# Table of films that contain iodine with ionisation energy, electron affinity and minimum direct gap

We calculated the ionisation energy, electron affinity and minimum direct gap of 18 films that contain iodine. The method was HSE06. The calculations ran in VASP 6.6.1. The crystal structures were relaxed beforehand with PBEsol.

| crystal | crystal structure | film | ionisation energy (eV) | electron affinity (eV) | minimum direct gap (eV) |
|---|---|---|---|---|---|
| PtI2(010) | P2_1/c | 17.0 Å | 6.079 | 4.9 | 1.21 |
| In2IBr(010) | Amm2 | 11.6 Å | 5.148 | 3.4 | 2.06 |
| InI(001) | Cmcm | 14.1 Å | 5.404 | 3.4 | 2.04 |
| MgZnPI(11-20) | P3m1 | 4.3 Å | 6.071 | 3.0 | 3.29 |
| CsPbI3(010) | Pnma | 9.5 Å | 6.197 | 2.7 | 3.50 |
| CuI(10-10) | wurtzite | 14.5 Å | 5.522 | 2.6 | 2.88 |
| Sr2ICl3(010) | – | 13 Å, I at the surface | 7.351 | 2.4 | 4.94 |
| KNa2I3(001) | – | 10 Å, Na at the surface | 6.836 | 2.3 | 4.50 |
| NaI(110) | rock salt | 6.8 Å | 6.110 | 2.2 | 3.94 |
| BaIF(100) | P4/nmm | 4.6 Å | 7.109 | 2.0 | 5.10 |
| KNaI2(11-20) | R-3m | 9.4 Å | 6.242 | 1.8 | 4.42 |
| Li3ICl2(100) | I4/mmm | 3.9 Å | 6.111 | 1.7 | 4.41 |
| Sr2IN(11-20) | R-3m | 7.9 Å | 3.266 | 1.6 | 1.66 |
| RbI(110) | CsCl type | 12.3 Å | 5.630 | 1.4 | 4.19 |
| KI(001) | – | 10 Å, K at the surface | 6.408 | 1.4 | 5.01 |
| CsI(001) | rock salt | 11.4 Å | 6.152 | 1.2 | 4.90 |
| Cs2KI3(001) | – | 10 Å, Cs at the surface | 5.457 | 0.9 | 4.53 |
| Cs2IF(100) | P4/mbm | 13.1 Å | 4.095 | 0.8 | 3.27 |

The minimum direct gap ranges from 1.21 eV for PtI2(010) to 5.10 eV for BaIF(100). As a rule, a higher ionisation energy goes with a larger minimum direct gap in this table. An exception is CsPbI3(010). Its ionisation energy of 6.197 eV is higher than the 5.457 eV of Cs2KI3(001). Its minimum direct gap of 3.50 eV is smaller than the 4.53 eV of Cs2KI3(001). PtI2(010) (6.079 eV) and CsI(001) (6.152 eV) are close in ionisation energy. In minimum direct gap they are far apart, at 1.21 eV and 4.90 eV. 4 crystals in the table contain potassium. Their mean minimum direct gap is 4.62 eV. The mean for the others is 3.39 eV.